Films that contain cadmium and their calculated ionisation energy, electron affinity and minimum direct gap

We consider 7 films that contain cadmium. Their ionisation energy, electron affinity and minimum direct gap, given in the table, are results of PBE+D3 calculations carried out in SIESTA. The crystal structures used here had previously been relaxed with PBE.

```json
[
  {"crystal": "Mg4CdO5(010)", "crystal structure": "Immm", "film": "6.6 Å", "ionisation energy (eV)": 4.9, "electron affinity (eV)": 2.7, "minimum direct gap (eV)": 2.2},
  {"crystal": "Zn4CdSe4S(100)", "crystal structure": "Imm2", "film": "4.1 Å", "ionisation energy (eV)": 6.0, "electron affinity (eV)": 3.3, "minimum direct gap (eV)": 2.7},
  {"crystal": "ZnCd2Te3(100)", "crystal structure": "I-4m2", "film": "9.1 Å", "ionisation energy (eV)": 5.3, "electron affinity (eV)": 3.7, "minimum direct gap (eV)": 1.6},
  {"crystal": "Zn2Cd3TeSe4(010)", "crystal structure": "Cm", "film": "6.5 Å", "ionisation energy (eV)": 5.5, "electron affinity (eV)": 3.7, "minimum direct gap (eV)": 1.8},
  {"crystal": "ZnCdHgS3(010)", "crystal structure": "Cm", "film": "8.1 Å", "ionisation energy (eV)": 5.8, "electron affinity (eV)": 4.1, "minimum direct gap (eV)": 1.7},
  {"crystal": "Cd3TeSeS(010)", "crystal structure": "Imm2", "film": "8.8 Å", "ionisation energy (eV)": 5.4, "electron affinity (eV)": 4.1, "minimum direct gap (eV)": 1.3},
  {"crystal": "AlInCdO4(11-20)", "crystal structure": "R3m", "film": "6.7 Å", "ionisation energy (eV)": 6.0, "electron affinity (eV)": 4.8, "minimum direct gap (eV)": 1.3}
]
```

The electron affinity ranges from 2.7 eV for Mg4CdO5(010) to 4.8 eV for AlInCdO4(11-20). A larger minimum direct gap is generally accompanied by a smaller electron affinity in this table. One exception is Zn4CdSe4S(100). Its minimum direct gap of 2.7 eV exceeds the 2.2 eV of Mg4CdO5(010), while its electron affinity, at 3.3 eV, is larger than that of Mg4CdO5(010), at 2.7 eV.